The table below lists the distance to the site's neighbours, substitution energy and change in volume per atom of 8 point defects in crystals that contain tungsten, all calculated with MACE-MPA-0 in MACE.

| crystal | crystal structure | defect | mean distance to neighbours (Å) | substitution energy (eV) | change in volume (%) |
|---|---|---|---|---|---|
| TaW2Mo2N5 | P-6m2 | V-doped, cell of 40 atoms | 2.142 | -1.442 | -0.416 |
| Ti3WC4 | R-3m | Mo-doped, cell of 32 atoms | 2.164 | 1.414 | 0.029 |
| CoWP | Pnma | Mn-doped, cell of 24 atoms | 2.242 | -0.308 | -0.116 |
| WSi2 | I4/mmm | Mo-doped, −1.2% biaxial strain in the (001) plane, cell of 27 atoms | 2.602 | -0.432 | 0.033 |
| WB4 | Immm | Mo-doped, +1.5% biaxial strain in the (001) plane, cell of 30 atoms | 2.280 | -0.686 | 0.139 |
| PtRhW6 | P4/mmm | Ga-doped, cell of 32 atoms | 2.812 | 0.632 | 0.012 |
| WMoN2 | Pmm2 | Sn-doped, cell of 32 atoms | 2.237 | 4.280 | 1.774 |
| W4MoN5 | P-6m2 | Ta-doped, cell of 40 atoms | 2.209 | -1.551 | 0.612 |

At one end of the range stands Ga-doped PtRhW6, whose distance to the site's neighbours of 2.812 Å is the largest in the table, and at the other end V-doped TaW2Mo2N5, with 2.142 Å. No consistent pattern links the distance to the site's neighbours to the substitution energy among the crystals listed. Although the distance to the site's neighbours of Mn-doped CoWP (2.242 Å) is almost equal to that of Sn-doped WMoN2 (2.237 Å), their substitution energies differ markedly, at -0.308 eV and 4.280 eV. For the 3 crystals that contain molybdenum, the mean distance to the site's neighbours comes to 2.196 Å, and for the others to 2.420 Å. The defects are neutral, and their energies refer to atoms exchanged with the pure elements.